Here you will find 10 crystals of space group C2/m that contain sulfur together with their band gap, formation energy and volume per atom. Every value comes from a PBEsol calculation run in VASP.

| crystal | band gap (eV) | formation energy (eV/atom) | volume per atom (Å³) |
|---|---|---|---|
| TiNb2VS8 | 0.00 | -1.000 | 17.92 |
| Pb6Te2SeS3 | 0.30 | -0.470 | 28.58 |
| SrAg2SnS4 | 0.00 | -0.668 | 20.53 |
| CdBiS2I | 1.50 | -0.543 | 26.11 |
| ZrHfSn2S8 | 0.34 | -0.944 | 22.96 |
| Zr2TiSnS8 | 0.00 | -1.169 | 21.98 |
| Li2InBiS4 | 1.30 | -0.847 | 19.54 |
| LiVS2 | 0.00 | -1.169 | 14.46 |
| W5S8 | 0.00 | -0.611 | 16.72 |
| NaFeS2O8 | 0.63 | -1.556 | 12.47 |

On the whole, volume per atom and formation energy rise together here: a larger volume per atom usually comes with a higher formation energy. One exception is Zr2TiSnS8. Its volume per atom is larger than that of W5S8 (21.98 Å³ against 16.72 Å³), yet its formation energy is lower (-1.169 eV/atom against -0.611 eV/atom).